# Calculated effective electron mass and density of crystals of space group P2

Listed are 9 crystals of space group P2 together with their effective electron mass and density. The values were calculated in VASP with PBEsol.

| crystal | electron mass (mₑ) | density (g/cm³) |
|---|---|---|
| MgZnTe2O8 | 0.271 | 5.87 |
| V2GaInO8 | 1.905 | 5.55 |
| Si3SnO8 | 0.359 | 5.25 |
| Zn6AsP2Br3 | 0.412 | 4.99 |
| Ga8As5P3 | 0.057 | 4.92 |
| K6BiSbO8 | 0.519 | 4.30 |
| SiGeSnSe6 | 0.082 | 3.62 |
| SiGeSnO6 | 0.495 | 3.37 |
| SiGeSnS6 | 0.218 | 2.54 |

The values of the density and of the effective electron mass appear largely unrelated in the present selection. Going down the group in the series SiGeSnO6 3.37 g/cm³, SiGeSnS6 2.54 g/cm³, SiGeSnSe6 3.62 g/cm³, the density neither rises nor falls consistently.